Calculated density of states near the Fermi level and Fermi velocity of crystals of space group Amm2

For 6 crystals of space group Amm2, we calculated the density of states near the Fermi level and Fermi velocity using LDA as implemented in SIESTA, and the results are collected here. The crystal structures were relaxed beforehand with PBEsol. We list the mean atomic mass for reference. It follows from the formula.

| crystal | DOS within 0.2 eV of the Fermi level (states/eV per atom) | mean atomic mass (u) | mean Fermi velocity (×10⁵ m/s) |
|---|---|---|---|
| FeCoB2 | 0.665 | 34 | 2.0 |
| FePtB2 | 0.520 | 68 | 2.9 |
| FeNiB2 | 0.494 | 34 | 2.8 |
| FePdB2 | 0.452 | 46 | 3.3 |
| HfTiGe2 | 0.438 | 93 | 4.0 |
| TaNbB2 | 0.221 | 74 | 6.1 |

In this set, the Fermi velocity spans 2.0 ×10⁵ m/s (FeCoB2) to 6.1 ×10⁵ m/s (TaNbB2). As a general tendency, the Fermi velocity is lower in crystals whose density of states near the Fermi level is higher. FePtB2 and FeNiB2 go against this trend: FePtB2 has the higher density of states near the Fermi level of the two (0.520 states/eV per atom against 0.494 states/eV per atom), yet its Fermi velocity is higher (2.9 ×10⁵ m/s against 2.8 ×10⁵ m/s).